This table covers 13 crystals that contain oxygen. Its columns give the Debye temperature, density and volume per atom, computed with optB88-vdW using SIESTA 5.4.2.

```
crystal           structure  elastic Debye temperature (K)  density (g/cm³)  volume per atom (Å³)
HfSO                  P2_13                         363.36              8.1                  15.4
Ba2TiPbO6             Fm-3m                         462.92              7.1                  14.7
Cu2O                  Pn-3m                         115.44              6.0                  13.3
KTaO3      cubic perovskite                         605.42              6.9                  12.9
SnO2                   Pbcn                         455.71              6.6                  12.6
IrO2               I4_1/amd                         389.36             10.1                  12.3
Sc2AsPO8              I-4m2                         633.68              4.0                  11.3
Mg4SiPbO8             F-43m                         549.67              4.9                  11.2
TiO2               P4_2/mnm                         752.16              4.2                  10.6
Si2CO6                   C2                         674.40              3.0                  10.2
GeO2               P4_2/mnm                         652.17              5.8                   9.9
Mg3ZnO4                Cmmm                         767.65              4.3                   9.7
SiO2               P4_2/mnm                        1121.41              4.1                   8.1
```

In the table, SiO2 has the highest Debye temperature. That value is 1121.41 K. At the other end sits Cu2O, with 115.44 K. The Debye temperature and the volume per atom tend to go opposite ways. A higher Debye temperature usually comes with a smaller volume per atom. There can be exceptions.

Not every pair follows this. For Ba2TiPbO6, the Debye temperature is 462.92 K, above the 389.36 K of IrO2. But the volume per atom of Ba2TiPbO6 is 14.7 Å³, which is larger than the 12.3 Å³ of IrO2. 3 of the crystals contain silicon. Their average Debye temperature comes to 781.83 K. The other crystals average 519.79 K.